Densities of states near the Fermi level for a set of crystals that contain titanium

For 12 crystals that contain titanium, the table gives densities of states near the Fermi level as calculated with PW91 in VASP 6.6.1. These calculations use structures previously relaxed with PBE. The mean atomic mass follows directly from each formula.

```
crystal      structure  mean atomic mass (u)  DOS within 0.2 eV of the Fermi level (states/eV per atom)
HfTiW4           F-43m                   160                                                       0.44
HfTiSi2Ge2        F222                    71                                                       0.36
Ti3CoPd2Ge3       Amm2                    70                                                       0.80
Hf3Ti2N5          Immm                    70                                                       0.39
TiSe              Pnma                    63                                                       0.59
TiNbSi2Ge2        F222                    57                                                       0.30
Zr2TiNiSi4          Pm                    50                                                       0.51
TiAlAs            Fdd2                    50                                                       0.36
TiSiGe            Fdd2                    50                                                       0.37
ZrTiSi3Ge           C2                    49                                                       0.36
TiTaO4            Cmmm                    49                                                       0.56
Ti2SiC          Pmn2_1                    34                                                       0.40
```

Ti3CoPd2Ge3 has the highest density of states near the Fermi level, 0.80 states/eV per atom, and TiNbSi2Ge2 the lowest, 0.30 states/eV per atom. Here the mean atomic mass says little about the density of states near the Fermi level.

The 6 crystals that contain silicon have a mean density of states near the Fermi level of 0.38 states/eV per atom, the others one of 0.52 states/eV per atom. HfTiSi2Ge2 and Ti3CoPd2Ge3 have nearly the same mean atomic mass, 71 u and 70 u, but clearly different densities of states near the Fermi level, 0.36 states/eV per atom and 0.80 states/eV per atom.